The table below lists the surface energy, work function and density of states near the Fermi level of 11 films that contain niobium, calculated with PBEsol in SIESTA.

| crystal | crystal structure | film | surface energy (J/m²) | work function (eV) | DOS within 0.2 eV of the Fermi level (states/eV per atom) |
|---|---|---|---|---|---|
| NbMo2(100) | Fmmm | 7.9 Å | 3.56 | 3.5 | 1.0 |
| Nb2Au3(110) | I4/mmm | 6.1 Å | 2.10 | 4.4 | 0.8 |
| Nb2W3(010) | Fmmm | 9.0 Å | 3.24 | 4.3 | 0.7 |
| Nb3CN2(010) | Amm2 | 9.1 Å | 3.51 | 3.9 | 0.7 |
| Nb2CN(11-20) | R-3m | 6.3 Å | 3.05 | 3.6 | 0.6 |
| TaNbCN(11-20) | R-3m | 4.7 Å | 3.21 | 4.0 | 0.6 |
| Nb2AlC(11-20) | P6_3/mmc | 4.6 Å | 2.91 | 3.4 | 0.5 |
| TiNbSi4(110) | F222 | 8.3 Å | 2.76 | 4.0 | 0.5 |
| HfNbO4(100) | I-4m2 | 6.0 Å | 0.98 | 3.0 | 0.4 |
| NbSb2(110) | C2/m | 13.4 Å | 1.32 | 4.6 | 0.4 |
| TaNbC2(11-20) | P-6m2 | 3.7 Å | 2.47 | 3.7 | 0.3 |

The surface energy ranges from 0.98 J/m² for HfNbO4(100) up to 3.56 J/m² for NbMo2(100). We can see a general tendency here: where the surface energy is higher, the density of states near the Fermi level is mostly higher as well.

Looking closely, Nb2CN(11-20) and Nb2Au3(110) do not fit the pattern. The surface energy is 3.05 J/m² for Nb2CN(11-20) and 2.10 J/m² for Nb2Au3(110), while the density of states near the Fermi level is 0.6 states/eV per atom for Nb2CN(11-20) and 0.8 states/eV per atom for Nb2Au3(110), so the density of states near the Fermi level of Nb2CN(11-20) is lower. Although the surface energy of NbMo2(100), 3.56 J/m², is close to that of Nb3CN2(010), 3.51 J/m², the density of states near the Fermi level of the two is clearly different: 1.0 states/eV per atom against 0.7 states/eV per atom.